This table holds calculated values of the maximum atomic spin moment and gap between filled and empty levels for 10 point defects in crystals that contain chlorine. All calculations used PBE and were run in SIESTA 5.4.2. The crystal structures were relaxed beforehand with PBEsol, a different method from the one used for these values.

\begin{tabular}{lrrrr}
\hline
crystal & crystal structure & defect & max. spin moment of an atom (μB) & gap between filled and empty levels (eV) \\
\hline
Na2MnCl4 & Pbam & Mn vacancy, cell of 27 atoms & 4.36 & 0.0 \\
KZn2BCl2O3 & R32 & Se-doped, cell of 36 atoms & 0.83 & 0.0 \\
NaCl & rock salt & Cl vacancy, cell of 31 atoms & 0.12 & 0.3 \\
K2PtCl6 & Fm-3m & Cl vacancy, cell of 35 atoms & 0.52 & 0.6 \\
LiCl & rock salt & Pt-doped, cell of 32 atoms & 0.65 & 0.7 \\
BaCSNCl & P2\_1/m & 12.5\% As & 0.49 & 0.8 \\
Ag5PS4Cl2 & Amm2 & Br-doped, cell of 36 atoms & 0.29 & 0.2 \\
PbClF & Pmmn & O-doped, −2\% biaxial strain in the (100) plane, cell of 24 atoms & 0.35 & 0.0 \\
Cs2NaCl3 & P-3m1 & Na vacancy, cell of 23 atoms & 0.13 & 0.0 \\
Ba2CuClO2 & R-3m & Cd-doped, cell of 24 atoms & 0.30 & 0.1 \\
\hline
\end{tabular}

In this table, the maximum atomic spin moment and the gap between filled and empty levels show no clear relation.